For 10 crystals of two elements the table gives maximum atomic spin moments. The numbers were calculated with PW91, run in FLEUR. The crystal structures were relaxed beforehand with PBE, a different method from the one used here. The mean atomic mass is not a calculated result. It follows directly from the formula.

| crystal | mean atomic mass (u) | max. spin moment of an atom (μB) |
|---|---|---|
| MnPd (CsCl type) | 81 | 3.84 |
| MnHg (CsCl type) | 128 | 3.76 |
| MnCd (CsCl type) | 84 | 3.67 |
| MnZn (CsCl type) | 60 | 3.36 |
| Fe2Pd (I4/mmm) | 73 | 2.81 |
| FeNi3 (C2/m) | 58 | 2.74 |
| Fe3Si (Fm-3m) | 49 | 2.54 |
| MnB (Pnma) | 33 | 1.92 |
| NiO (R-3m) | 37 | 1.39 |
| Ti2Ag (P6_3/mmc) | 68 | 0.78 |

Looking at maximum atomic spin moment, the range runs from 0.78 μB for Ti2Ag up to 3.84 μB for MnPd. A higher mean atomic mass usually comes with a larger maximum atomic spin moment here, with some exceptions. The trend fails for Ti2Ag and Fe3Si. Ti2Ag leads in mean atomic mass, 68 u to 49 u, and yet its maximum atomic spin moment of 0.78 μB is smaller than the 2.54 μB of Fe3Si. For the 5 crystals that contain manganese, the mean maximum atomic spin moment comes to 3.31 μB. The others average 2.05 μB.